The table lists the net spin moment per atom and formation energy of 12 crystals that contain magnesium. We calculate all values with PBE in VASP 6.6.1.

```
crystal      structure  net moment per atom (μB)  formation energy (eV/atom)
MgCoPCl          I-4m2                     0.508                       -0.40
Mg3Zn9CoSi5      P-62m                     0.000                        0.03
MgCu4O5           R-3m                     0.112                       -0.86
EuMg2Sb2         P-3m1                     1.400                       -0.74
MgCoF4            Cmmm                     0.500                       -2.63
Mg3FePt2         Fd-3m                     0.511                       -0.53
Mg2CrNi5B2      P4/mbm                     0.389                       -0.20
MgCo2O3           Imm2                     1.000                       -1.31
Mg2Co5GeC2      P4/mbm                     0.000                       -0.08
MgTi2O4         I4/mmm                     0.285                       -2.21
Mg3V2Ga          Fd-3m                     0.000                        0.05
Mg2MnCo         P6_3cm                     1.044                        0.17
```

We find no clear trend linking the net spin moment per atom to the formation energy across these crystals. Although the net spin moment per atom of MgCoPCl (0.508 μB) is close to that of MgCoF4 (0.500 μB), their formation energy differs clearly, at -0.40 eV/atom and -2.63 eV/atom.